The table below lists the surface energy and band gap of 16 films with (10-11) faces. All values were calculated with PBE in CP2K 2026.2.

| crystal | crystal structure | film | surface energy (J/m²) | band gap (eV) |
|---|---|---|---|---|
| IrRu(10-11) | R-3m | 9.4 Å | 2.80 | 0.000 |
| LaI3(10-11) | P6_3/m | 8.0 Å | 0.23 | 2.526 |
| Sn4As3(10-11) | R-3m | 7.2 Å | 0.46 | 0.000 |
| Al2O3(10-11) | R-3c | 9.9 Å | 2.14 | 3.605 |
| Hf2P2S(10-11) | P-3m1 | 6.2 Å | 0.88 | 0.506 |
| Li6TeO6(10-11) | R-3 | 10.0 Å | 0.50 | 2.592 |
| Ni3S2(10-11) | R32 | 8.1 Å | 0.68 | 0.000 |
| Mo2N(10-11) | R-3m | 9.8 Å | 2.28 | 0.000 |
| TiNiO3(10-11) | R-3 | 8.4 Å | 1.13 | 0.585 |
| MgGeO3(10-11) | R-3 | 8.2 Å | 1.56 | 1.965 |
| Bi(10-11) | R-3m | 7.5 Å | 0.24 | 0.000 |
| In2O3(10-11) | R-3c | 9.2 Å | 1.31 | 0.877 |
| Al4Cd(10-11) | R-3m | 7.5 Å | 0.68 | 0.000 |
| AlGaO3(10-11) | R-3 | 8.1 Å | 1.66 | 2.553 |
| Li3Bi(10-11) | P6_3/mmc | 11.2 Å | 0.62 | 0.617 |
| GeSb2Te4(10-11) | R-3m | 7.5 Å | 0.24 | 0.000 |

Averaged over the 6 crystals that contain oxygen, the band gap is 2.030 eV, and over the remaining ones it is 0.365 eV. In these data the band gap does not follow the surface energy in any evident way.